For 10 aluminium-doped crystals, I calculated the substitution energy and density of states near the Fermi level with PBEsol as implemented in Quantum ESPRESSO. The results are collected in the following table.

```
crystal  crystal structure                                                                defect  substitution energy (eV)  DOS within 0.4 eV of the Fermi level (states/eV per atom)
MnNi3           Cu3Au type                                            Al-doped, cell of 32 atoms                      -1.4                                                      0.997
LaZnPt2           P6_3/mmc                                            Al-doped, cell of 24 atoms                      -0.7                                                      0.472
CuS               P4_2/mmc                                            Al-doped, cell of 32 atoms                      -0.9                                                      0.391
CrO2              P4_2/mnm                                            Al-doped, cell of 24 atoms                      -1.8                                                      0.389
GaW3                 Pm-3n                                            Al-doped, cell of 32 atoms                      -0.4                                                      0.382
MnCoB4                Pmm2                                            Al-doped, cell of 24 atoms                       1.9                                                      0.354
Cu3Ge                P-6m2                                            Al-doped, cell of 36 atoms                      -0.8                                                      0.333
TiSi2                 Cmcm                                            Al-doped, cell of 30 atoms                       0.2                                                      0.272
Cd                     hcp                                            Al-doped, cell of 36 atoms                       0.5                                                      0.239
HfB2                P6/mmm  Al-doped, +1.6% biaxial strain in the (0001) plane, cell of 24 atoms                       3.6                                                      0.090
```

In general, the substitution energy is lower where the density of states near the Fermi level is higher, though not in every case. For Al-doped LaZnPt2 and Al-doped CrO2, the trend is reversed: Al-doped LaZnPt2 has the higher density of states near the Fermi level of the two (0.472 states/eV per atom and 0.389 states/eV per atom), but the substitution energy of Al-doped LaZnPt2 (-0.7 eV) is higher than that of Al-doped CrO2 (-1.8 eV). Likewise, Al-doped GaW3 does not follow the trend when compared with Al-doped Cu3Ge. With a density of states near the Fermi level of 0.382 states/eV per atom, Al-doped GaW3 exceeds the 0.333 states/eV per atom of Al-doped Cu3Ge, while its substitution energy (-0.4 eV) is higher than the -0.8 eV found for Al-doped Cu3Ge. Each defect is neutral. Atoms added or removed are exchanged with the pure elements, and the energies are given on that basis.